We use Quantum ESPRESSO 7.5 with LDA to calculate the density, band gap and volume per atom of 14 crystals that contain lead. The table shows the results. Unlike the other columns, the mean atomic mass is not a calculated result but follows from the formula.

| crystal | density (g/cm³) | band gap (eV) | mean atomic mass (u) | volume per atom (Å³) |
|---|---|---|---|---|
| ZrTiPb2O6 (Amm2) | 8.26 | 2.18 | 64.95 | 13.1 |
| Sr2HfPbO6 (Fm-3m) | 7.81 | 2.93 | 65.69 | 14.0 |
| Sc3PbB (Pm-3m) | 6.11 | 0.00 | 70.58 | 19.2 |
| SiPb3S8 (R-3m) | 5.40 | 0.00 | 75.51 | 23.2 |
| WPbO4 (I4_1/a) | 8.91 | 2.88 | 75.84 | 14.1 |
| CsLiPb2Cl6 (P4/mmm) | 3.83 | 1.56 | 76.70 | 33.3 |
| TaSnPb2O6 (P4/mmm) | 10.20 | 0.00 | 81.01 | 13.2 |
| PbClF (half-Heusler) | 6.62 | 3.60 | 87.22 | 21.9 |
| ZrPb3O5 (I4/mcm) | 9.46 | 1.44 | 88.09 | 15.5 |
| WPb3O6 (Fm-3m) | 9.80 | 0.00 | 90.14 | 15.3 |
| Ni3Pb (Cu3Au type) | 12.51 | 0.00 | 95.82 | 12.7 |
| ScPb3S4 (Pm-3m) | 7.15 | 0.00 | 99.35 | 23.1 |
| BaPbSe2 (P4/mmm) | 6.72 | 0.91 | 125.62 | 31.0 |
| Pb5Te2S3 (I4/mmm) | 8.22 | 0.00 | 138.74 | 28.0 |

At 33.3 Å³, the volume per atom of CsLiPb2Cl6 is the largest volume per atom in the table. The smallest volume per atom belongs to Ni3Pb, with 12.7 Å³. Crystals with a larger volume per atom tend to have a lower density. Pb5Te2S3 does not follow this trend. Its volume per atom is larger than that of Sc3PbB (28.0 Å³ against 19.2 Å³), but its density is higher (8.22 g/cm³ against 6.11 g/cm³). Pb5Te2S3 has the larger volume per atom, yet it is denser than Sc3PbB. The reason is that its atoms are heavier on average, 138.74 u against 70.58 u. Since density is the mean atomic mass divided by the volume per atom, the heavier atoms more than make up for the extra room. Calculations of this kind do not show whether all of these crystals can be made, and some of them exist only on paper.